PET-OMat-S calculations in UPET give the distance to the site's neighbours and change in volume per atom shown below for 20 zirconium-doped crystals.

```
crystal	crystal structure	defect	mean distance to neighbours (Å)	change in volume (%)
YRu2Si2	I4/mmm	Zr-doped, cell of 25 atoms	3.2034	-1.364
YNbO4	P2/c	Zr-doped, cell of 24 atoms	2.2516	-2.889
W	bcc	Zr-doped, cell of 32 atoms	2.8055	0.791
TaNO	P2_1/c	Zr-doped, cell of 24 atoms	2.1856	1.538
BaTiO3	cubic perovskite	Zr-doped, cell of 40 atoms	2.0998	1.970
La3ScGe3	P-6m2	Zr-doped, cell of 28 atoms	2.7200	0.403
HfMoCN	P3m1	Zr-doped, cell of 36 atoms	2.3472	0.175
Y2TaNbO8	C2	Zr-doped, cell of 24 atoms	2.2555	-2.807
TaAlO4	P2/c	Zr-doped, cell of 24 atoms	2.1187	1.481
ScNbO4	Pmc2_1	Zr-doped, cell of 24 atoms	2.1758	1.300
LaMg3	Fm-3m	Zr-doped, cell of 32 atoms	3.0650	-1.922
ThB6	Pm-3m	Zr-doped, cell of 28 atoms	3.0726	-0.102
Ta2NbN3	P-62c	Zr-doped, cell of 36 atoms	2.2433	0.786
LaTaO4	P2_1/c	Zr-doped, cell of 24 atoms	2.1054	1.297
Ti2Si3C5	P3m1	Zr-doped, cell of 30 atoms	2.1416	1.726
Sr5Mg	R32	Zr-doped, cell of 24 atoms	3.7862	-3.089
HfSiS	P4/nmm	Zr-doped, −1% biaxial strain in the (001) plane, cell of 24 atoms	2.7317	0.237
Al3GaO6	R3	Zr-doped, cell of 40 atoms	2.1051	1.541
Ag	fcc	Zr-doped, cell of 27 atoms	2.9516	0.752
Ti4C3N	Pm-3m	Zr-doped, cell of 32 atoms	2.2246	1.855
```

The change in volume per atom spans from -3.089 % for Zr-doped Sr5Mg to 1.970 % for Zr-doped BaTiO3. Where the distance to the site's neighbours is larger, the change in volume per atom is usually smaller. This does not hold for Zr-doped Ag and Zr-doped YNbO4. Although Zr-doped Ag has the larger distance to the site's neighbours (2.9516 Å against 2.2516 Å), its change in volume per atom of 0.752 % is larger than the -2.889 % of Zr-doped YNbO4. Similar distance to the site's neighbours, different change in volume per atom: Zr-doped Y2TaNbO8 has 2.2555 Å and -2.807 %, Zr-doped Ta2NbN3 has 2.2433 Å and 0.786 %. Averaged over the 3 crystals that contain yttrium, the change in volume per atom is -2.353 %. For the rest it is 0.632 %.